For this table I ran VASP with PBEsol on 9 crystals of three elements and took their formation energy, volume per atom and density from the output.

```
crystal	structure	formation energy (eV/atom)	volume per atom (Å³)	density (g/cm³)
CrWO6	P42_12	-1.803	13.138	5.2
Mg5SeS4	R3m	-1.371	23.210	2.4
MgZnSe2	Cm	-0.925	24.273	4.2
MgCd4S5	I-4m2	-0.778	24.325	4.3
CdHgO2	P3m1	-0.627	16.959	8.4
In4N3Cl3	Cm	-0.166	20.590	4.9
Fe6Co5Ni	Pmmm	-0.003	10.965	8.7
In3Ag3Sn2	Pm	0.006	22.831	8.2
In2CuAg	P-6m2	0.089	18.652	8.9
```

As far as I can see, volume per atom tends to drop as density rises in this set. Compare MgCd4S5 with Mg5SeS4. The density of MgCd4S5 is 4.3 g/cm³, that of Mg5SeS4 2.4 g/cm³, but the volume per atom of MgCd4S5, 24.325 Å³, is larger than that of Mg5SeS4, 23.210 Å³. I should explain why MgCd4S5 is denser than Mg5SeS4 when its volume per atom is larger. Its mean atomic mass is 63.42 u, compared with 32.87 u for Mg5SeS4, and that outweighs the extra volume. I get the largest volume per atom for MgCd4S5 (24.325 Å³) and the smallest volume per atom for Fe6Co5Ni (10.965 Å³).